Crystals with the zinc-blende structure: band gaps

The table below lists band gaps for 10 crystals with the zinc-blende structure, calculated with PW91 in PySCF 2.15.1. Geometries come from an earlier relaxation with PBEsol. The mean atomic mass is not a calculated result. It follows directly from the formula.

| crystal | mean atomic mass (u) | band gap (eV) |
|---|---|---|
| HgTe | 164.1 | 0.000 |
| GaBi | 139.4 | 0.000 |
| HgS | 116.3 | 0.000 |
| TaN | 97.5 | 0.000 |
| InP | 72.9 | 0.600 |
| NbP | 61.9 | 0.000 |
| AlAs | 51.0 | 1.654 |
| GaP | 50.3 | 1.633 |
| SiC | 20.0 | 1.589 |
| BN | 12.4 | 4.583 |

There is an inverse tendency between mean atomic mass and band gap. Where the mean atomic mass is higher, the band gap is mostly smaller. AlAs goes against this: its mean atomic mass is higher than that of SiC (51.0 u against 20.0 u), yet its band gap is larger (1.654 eV against 1.589 eV).